Calculated density, density of states near the Fermi level and volume per atom of crystals that contain lead

The following table gives the density, density of states near the Fermi level and volume per atom of 14 crystals that contain lead, as calculated in the unnamed code with r2SCAN+SOC. The mean atomic mass in the table is not a result of the calculations. It follows directly from the formula. Calculations of this kind do not show whether all of these crystals can be made, and some of them exist only on paper.

| crystal | density (g/cm³) | DOS within 0.2 eV of the Fermi level (states/eV per atom) | mean atomic mass (u) | volume per atom (Å³) |
|---|---|---|---|---|
| K4PbP2 (R-3m) | 2.7 | 0.9 | 60.79 | 37.61 |
| ZnCu2PbSe2S2 (Fmm2) | 5.8 | 0.3 | 77.72 | 22.16 |
| CaLiPb (P-6m2) | 5.5 | 0.3 | 84.74 | 25.55 |
| Na2CdPb (F-43m) | 6.0 | 0.1 | 91.40 | 25.09 |
| Ge3Pb2C (P3m1) | 7.3 | 0.2 | 107.38 | 24.28 |
| Co2Sn3Pb (Fmm2) | 10.1 | 0.5 | 113.53 | 18.64 |
| SiGe4Pb3 (P-43m) | 6.8 | 0.1 | 117.53 | 28.75 |
| Ge2Pb3C (P3m1) | 7.9 | 0.2 | 129.81 | 27.31 |
| HgPbTeS (P4/mmm) | 8.5 | 0.4 | 141.86 | 27.81 |
| CaPb2 (P6_3/mmc) | 7.8 | 0.4 | 151.49 | 32.13 |
| PtPbTeSe (P4/mmm) | 10.2 | 0.4 | 152.21 | 24.69 |
| La3Pb (Cu3Au type) | 8.0 | 1.4 | 155.98 | 32.55 |
| Y2InPb5 (I4/mmm) | 9.9 | 0.5 | 166.08 | 27.93 |
| AuPb (NiAs type) | 13.3 | 0.3 | 202.08 | 25.16 |

At the upper end of the density values is AuPb, with 13.3 g/cm³. At the lower end is K4PbP2, with 2.7 g/cm³. In most cases, a higher mean atomic mass goes together with a higher density. Comparing CaPb2 with Co2Sn3Pb shows an exception. The mean atomic mass of CaPb2 is higher (151.49 u against 113.53 u), while its density is lower (7.8 g/cm³ against 10.1 g/cm³). CaPb2 is less dense than Co2Sn3Pb even though its atoms are heavier. The reason is that they take up more room, with a volume per atom of 32.13 Å³ against 18.64 Å³. Since density is mean atomic mass divided by volume per atom, the extra volume more than offsets the extra mass.